Formation energy and mean nearest-neighbour distance across crystals of space group R3m

The table below lists the formation energy and mean nearest-neighbour distance of 11 crystals of space group R3m, calculated with PBE+D3(BJ) in CP2K. No calculation lies behind the mean atomic mass, which is determined by the composition given in the formula. These results say nothing about whether each crystal can be made, and some of the structures exist only on paper.

\begin{tabular}{lrrr}
\hline
crystal & formation energy (eV/atom) & mean atomic mass (u) & mean nearest-neighbour distance (Å) \\
\hline
Ga2PN & -0.24 & 46.11 & 2.08 \\
GaBiTeSe2 & -0.36 & 112.85 & 2.81 \\
GaAsTeSe2 & -0.23 & 86.04 & 2.69 \\
Al2CuS4 & -0.87 & 35.11 & 2.27 \\
ZnS & -0.91 & 48.72 & 2.33 \\
Ga2AsN & -0.08 & 57.09 & 2.11 \\
LiAlTe2 & -0.64 & 72.28 & 2.57 \\
MgZn3Cd3Se7 & -0.66 & 79.32 & 2.51 \\
AlGaBiAs & -0.04 & 95.15 & 2.54 \\
SrSnNCl & -1.02 & 63.95 & 2.62 \\
AlGaIn2Sb4 & -0.07 & 101.67 & 2.73 \\
\hline
\end{tabular}

As a rule, though with exceptions, a crystal whose mean atomic mass is higher also has a larger mean nearest-neighbour distance. Among the crystals that break the pattern are MgZn3Cd3Se7 and SrSnNCl, where a higher mean atomic mass for MgZn3Cd3Se7 (79.32 u against 63.95 u) goes with a smaller mean nearest-neighbour distance (2.51 Å against 2.62 Å). At 2.81 Å, the mean nearest-neighbour distance of GaBiTeSe2 is the largest listed, whereas that of Ga2PN, at 2.08 Å, is the smallest.